Calculated ionisation energy, minimum direct gap and electron affinity of single layers that contain selenium

This table contains the ionisation energy, minimum direct gap and electron affinity of 8 single layers that contain selenium. All values were obtained from calculations with HSE06@PBE in GPAW. The crystal structures used in these calculations had previously been relaxed with r2SCAN.

<table>
<tr><th>crystal</th><th>ionisation energy (eV)</th><th>minimum direct gap (eV)</th><th>electron affinity (eV)</th></tr>
<tr><td>PbAsSe</td><td>6.109</td><td>1.428</td><td>4.8</td></tr>
<tr><td>WSe2</td><td>5.260</td><td>2.004</td><td>3.3</td></tr>
<tr><td>InSe</td><td>6.374</td><td>2.265</td><td>4.2</td></tr>
<tr><td>BiSb3Te3Se3</td><td>5.395</td><td>1.308</td><td>4.5</td></tr>
<tr><td>Hf2SeS3</td><td>6.557</td><td>1.937</td><td>4.7</td></tr>
<tr><td>BiSbSe3</td><td>5.899</td><td>1.532</td><td>4.8</td></tr>
<tr><td>PdSe2</td><td>6.046</td><td>2.303</td><td>3.9</td></tr>
<tr><td>GeAsSe</td><td>6.178</td><td>2.719</td><td>3.5</td></tr>
</table>

On the whole, the electron affinity is smaller where the minimum direct gap is larger. Compared with BiSb3Te3Se3, BiSbSe3 has the larger minimum direct gap (1.532 eV against 1.308 eV) and nevertheless the larger electron affinity (4.8 eV against 4.5 eV), contrary to the tendency.